**Crystals that contain gallium: calculated effective electron mass, minimum direct gap and volume per atom**

Using CP2K with revPBE+D3(BJ), we computed the effective electron mass, minimum direct gap and volume per atom of 9 crystals that contain gallium, and the table reports the results. The mean atomic mass needs no calculation, since it follows from the chemical formula alone.

```
crystal,structure,electron mass (mₑ),minimum direct gap (eV),mean atomic mass (u),volume per atom (Å³)
GaB3P4,P-43m,0.221,0.39,28,13.141
Al3Ga2As3P2,Imm2,0.245,1.47,51,21.339
Ga4InP5,I-4m2,0.147,1.51,55,20.919
GaAlN2,R3m,0.245,2.83,31,10.866
AlGa2InO6,R3,0.246,2.64,38,10.247
AlGaIn2O6,P-6m2,0.232,2.04,42,11.490
Li2AlGaO4,C2/m,0.490,5.08,22,8.340
LiGaS2,R3m,0.210,0.94,35,18.981
Ga4InAs3P2,R3m,0.050,0.65,68,22.618
```

Of all entries, Li2AlGaO4 shows the largest effective electron mass and Ga4InAs3P2 the smallest, at 0.490 mₑ and 0.050 mₑ respectively. As a rule, though not without exceptions, the crystals with the larger effective electron masses show the smaller volumes per atom. Al3Ga2As3P2 runs against this trend. Its effective electron mass is larger than that of GaB3P4 (0.245 mₑ against 0.221 mₑ), yet its volume per atom is larger (21.339 Å³ against 13.141 Å³). A mean effective electron mass of 0.323 mₑ is found for the 3 crystals that contain oxygen, compared with 0.186 mₑ for the rest.

Calculations of this kind do not show whether all of these crystals can be made, and some of them exist only on paper.